Crystals of four elements: elastic constant C44, transverse speed of sound and Poisson's ratio

Below are 15 crystals of four elements with their elastic constant C44, transverse speed of sound and Poisson's ratio. Each value was calculated in UPET with PET-OMAD-S.

| crystal | structure | C44 (GPa) | transverse speed of sound (km/s) | Poisson's ratio |
|---|---|---|---|---|
| ZrTi4Nb3N8 | R3m | 189 | 4.52 | 0.2743 |
| Mg4SiSn3N8 | R3m | 51 | 3.67 | 0.2892 |
| HfTaNbC3 | I4mm | 121 | 3.66 | 0.2522 |
| Hf2NbCN2 | I4mm | 121 | 3.63 | 0.2487 |
| Li2NbBiO6 | R-3 | 83 | 3.41 | 0.2504 |
| Na2ZrWS4 | P-6m2 | 33 | 2.64 | 0.2748 |
| LiCSN | R3m | 6 | 2.36 | 0.3008 |
| ZnHgSiS4 | I-4 | 24 | 2.17 | 0.2704 |
| InCdSbS | R3m | 16 | 1.88 | 0.3224 |
| GeSn2Se2S | P3m1 | 30 | 1.85 | 0.3010 |
| ZnPtTeSe | P4/mmm | 19 | 1.83 | 0.3531 |
| Cs2InAgCl6 | Fm-3m | 11 | 1.71 | 0.3305 |
| CdPb2Te2S | P-3m1 | 27 | 1.60 | 0.3167 |
| CuAuPdSn2 | P3m1 | 14 | 1.30 | 0.4177 |
| Ag6SbPS6 | R3 | 8 | 0.98 | 0.4161 |

ZrTi4Nb3N8 has the highest elastic constant C44 in the table, 189 GPa. LiCSN has the lowest elastic constant C44, 6 GPa. As a rule of thumb, a higher elastic constant C44 comes with a higher transverse speed of sound in this table. Some crystals do not follow it. The trend does not hold for CdPb2Te2S and LiCSN. Elastic constant C44: 27 GPa for CdPb2Te2S, 6 GPa for LiCSN. Transverse speed of sound: 1.60 km/s for CdPb2Te2S, 2.36 km/s for LiCSN. So CdPb2Te2S has the higher elastic constant C44, but its transverse speed of sound is lower. For the 4 crystals that contain niobium, the elastic constant C44 averages 128 GPa. For the remaining crystals it averages 22 GPa.